Below are 6 films with (11-20) faces with their band gap and ionisation energy. All values were calculated in GPAW at the HSE06@PBE level. The crystal structures used here come from relaxations done with LDA.

| crystal | crystal structure | film | band gap (eV) | ionisation energy (eV) |
|---|---|---|---|---|
| MgGeO3(11-20) | R-3 | 7.4 Å | 4.54 | 8.39 |
| Na2BrCl(11-20) | R-3m | 8.0 Å | 5.23 | 6.98 |
| MgCdTe2(11-20) | P3m1 | 9.1 Å | 2.90 | 6.06 |
| Pb2SeS(11-20) | R3m | 8.4 Å | 1.66 | 4.94 |
| SiGe3(11-20) | R3m | 7.9 Å, H-capped | 1.78 | 4.81 |
| Y2Ga5In3N10(11-20) | – | 8 Å, Y at the surface | 2.30 | 4.42 |

There is a general tendency here for a higher ionisation energy to go with a larger band gap. Compare Pb2SeS(11-20) with Y2Ga5In3N10(11-20): Pb2SeS(11-20) has the higher ionisation energy (4.94 eV against 4.42 eV) but the smaller band gap (1.66 eV against 2.30 eV).